Minimum direct gaps of crystals of space group R-3m that contain oxygen: calculated values

For 8 crystals of space group R-3m that contain oxygen, the minimum direct gaps were calculated with DD-r2SCANH, using VASP 6.6.1. The results are collected in the following table. Before these calculations, the structures had been relaxed with a different method, HSE06. The mean atomic mass was not a result of the calculations. It followed directly from the formula.

| crystal | mean atomic mass (u) | minimum direct gap (eV) |
|---|---|---|
| LiGaO2 | 27 | 5.905 |
| NaGaO2 | 31 | 3.833 |
| CaZnO2 | 34 | 5.540 |
| AlAgO2 | 42 | 4.606 |
| SrZnO2 | 46 | 5.728 |
| GaAgO2 | 52 | 3.723 |
| LaCuO2 | 59 | 4.834 |
| BaZnO2 | 59 | 5.860 |

Between the mean atomic mass and the minimum direct gap, no clear relation could be made out for these crystals. The minimum direct gap increased step by step along the series CaZnO2 5.540 eV, SrZnO2 5.728 eV, BaZnO2 5.860 eV, in which one element moved down its group and nothing else changed.